The table below lists the volumes per atom of 10 crystals that contain niobium, as calculated with PBE in VASP. The mean atomic mass was determined from the chemical formula and not from the calculations.

| crystal | mean atomic mass (u) | volume per atom (Å³) |
|---|---|---|
| TaNbBi2 (C2) | 173.0 | 23.3 |
| ZrTiNb2Si4 (Pmmm) | 54.7 | 16.1 |
| NbNi3P2 (Pm) | 55.2 | 12.3 |
| NbRh3 (Cu3Au type) | 100.4 | 14.7 |
| Nb2WGe6 (C222) | 89.5 | 16.1 |
| ZrNbSnO6 (P3m1) | 44.3 | 11.4 |
| TiNbSi2Ge2 (F222) | 57.0 | 15.4 |
| Nb3Al2NiC (Fd-3m) | 57.6 | 14.3 |
| NbSnBi (Cc) | 140.2 | 23.8 |
| BaCaNb2O6 (Amm2) | 45.9 | 13.5 |

- No crystal in the table exceeded NbSnBi in volume per atom (23.8 Å³), and none fell below ZrNbSnO6 (11.4 Å³).
- Crystals with a higher mean atomic mass tended to have a larger volume per atom as well.
- One exception was Nb3Al2NiC, whose mean atomic mass of 57.6 u was higher than the 54.7 u of ZrTiNb2Si4, while its volume per atom, 14.3 Å³, was smaller than that of ZrTiNb2Si4, 16.1 Å³.